Minimum direct gap, volume per atom and bulk modulus of crystals of three elements

For this table we took 12 crystals of three elements and ran LAK calculations in VASP 6.6.1 to get their minimum direct gap, volume per atom and bulk modulus.

```
crystal,structure,minimum direct gap (eV),volume per atom (Å³),bulk modulus (GPa)
CsAlO2,Fd-3m,5.45,16.98,105
BaHF,half-Heusler,3.97,20.86,46
LiSrH3,cubic perovskite,3.60,11.12,45
SrSnO3,cubic perovskite,3.26,13.58,168
HfPtSi,half-Heusler,2.68,18.90,168
GaAlP2,P-4m2,2.45,20.89,89
Ba4TeSe3,Pm-3m,2.38,39.91,37
SrHfS3,cubic perovskite,1.87,24.76,82
KHgCl3,cubic perovskite,1.62,30.27,33
ScInN2,P4/mmm,1.57,12.35,185
Sc3InN4,Pm-3m,1.34,12.03,201
Ca3SbAs,Pmm2,1.31,37.14,31
```

For bulk modulus, the range ran from 31 GPa for Ca3SbAs up to 201 GPa for Sc3InN4. When we lined up bulk modulus against volume per atom, the crystals with a higher bulk modulus mostly had a smaller volume per atom, though not in every case. HfPtSi and LiSrH3 were among the cases that broke the trend. With 168 GPa, HfPtSi had a bulk modulus that was higher than the 45 GPa of LiSrH3, and still its volume per atom of 18.90 Å³ was larger than the 11.12 Å³ of LiSrH3.